For this exercise, the density, density of states near the Fermi level and volume per atom of 7 crystals of space group Cmmm that contain hydrogen were calculated with PBE+D3(BJ), using VASP, and collected in the table below. Only the mean atomic mass was independent of the calculations, being fixed by the formula of each crystal.

<table>
<tr><th>crystal</th><th>density (g/cm³)</th><th>DOS within 0.2 eV of the Fermi level (states/eV per atom)</th><th>volume per atom (Å³)</th><th>mean atomic mass (u)</th></tr>
<tr><td>CdHgH2F2</td><td>6.8</td><td>0.116</td><td>14.4</td><td>58.8</td></tr>
<tr><td>InAuH4</td><td>7.5</td><td>0.076</td><td>11.7</td><td>52.6</td></tr>
<tr><td>CuBiH4</td><td>7.0</td><td>0.219</td><td>11.0</td><td>46.1</td></tr>
<tr><td>GaAuH4</td><td>6.9</td><td>0.034</td><td>10.9</td><td>45.1</td></tr>
<tr><td>AlAuH4</td><td>6.2</td><td>0.058</td><td>10.2</td><td>38.0</td></tr>
<tr><td>ScAuH4</td><td>7.4</td><td>0.129</td><td>9.2</td><td>41.0</td></tr>
<tr><td>NbSbH8</td><td>4.0</td><td>0.289</td><td>9.2</td><td>22.3</td></tr>
</table>

Crystals with a higher mean atomic mass mostly had a larger volume per atom as well, though the tendency was not strict. One exception was ScAuH4. Its mean atomic mass of 41.0 u was higher than the 38.0 u of AlAuH4, but its volume per atom of 9.2 Å³ was smaller than the 10.2 Å³ of AlAuH4. The series AlAuH4 10.2 Å³, GaAuH4 10.9 Å³, InAuH4 11.7 Å³ replaced a single element by the next one down its group, and each replacement raised the volume per atom.